For 8 crystals that contain selenium, the bulk modulus and mean nearest-neighbour distance were computed with SevenNet-0 using SevenNet, and the results are collected in the following table. The mean atomic mass in the table is not a calculated result but follows from the chemical formula.

```
crystal              bulk modulus (GPa)  mean atomic mass (u)  mean nearest-neighbour distance (Å)
Hg6SeS5 (P3m1)                       46                120.23                                 2.61
Mg2HgTe2Se (P3m1)                    36                 97.23                                 2.76
Al3CuAs2Se2 (P-4m2)                  67                 56.53                                 2.45
Zn2SeS (P-4m2)                       64                 60.45                                 2.40
Mg4TeSeS2 (R3m)                      45                 45.99                                 2.54
CdPb5Se6 (C2/m)                      42                135.19                                 2.98
MnPb3Te2Se2 (Pm)                     34                136.21                                 2.85
Zn2InAgSe4 (I-42m)                   48                 83.67                                 2.54
```

The bulk moduli range from 34 GPa for MnPb3Te2Se2 to 67 GPa for Al3CuAs2Se2. An inverse relation between bulk modulus and mean nearest-neighbour distance is observed: a higher bulk modulus mostly goes with a smaller mean nearest-neighbour distance.

A counterexample is Hg6SeS5, whose bulk modulus (46 GPa) is higher than that of Mg4TeSeS2 (45 GPa) but whose mean nearest-neighbour distance (2.61 Å) is larger than the value for Mg4TeSeS2 (2.54 Å). For the subset of 3 crystals that contain tellurium, the average bulk modulus amounts to 38 GPa, whereas the other crystals average 53 GPa.

No statement on the synthesis of these crystals is implied by the calculations, and a number of them are hypothetical.